Listed are 11 crystals that contain cobalt with their net spin moment per atom outside the frozen 4f shells and volume per atom, as calculated with PBE in VASP.

```
crystal	net moment per atom, without frozen 4f (μB)	volume per atom (Å³)
SmZnGaCo2 (P4/nmm)	0.0	16.5
TbGaCo4 (P6/mmm)	0.7	14.2
NdGa4Co (Cmcm)	0.0	18.0
Pr2Cr3Co14 (R-3m)	0.6	13.0
Pr2Cr3CoGe4 (P-4m2)	0.2	18.3
Sm2Zn2Co15 (R-3m)	1.1	13.1
Dy2In16Co7 (Cmmm)	0.0	20.4
Ho4Co13B4 (Cmmm)	0.5	13.3
PrGa2Co3 (P6/mmm)	0.1	15.5
Tm2Co12As7 (P-6)	0.3	13.3
TbAl6Co6 (Immm)	0.0	13.6
```

Of the crystals listed, Dy2In16Co7 has the largest volume per atom (20.4 Å³) and Pr2Cr3Co14 the smallest volume per atom (13.0 Å³). A larger net spin moment per atom outside the frozen 4f shells generally goes with a smaller volume per atom in this set. One exception is Pr2Cr3CoGe4 compared with TbAl6Co6: its net spin moment per atom outside the frozen 4f shells is larger (0.2 μB against 0.0 μB), but its volume per atom is larger (18.3 Å³ against 13.6 Å³).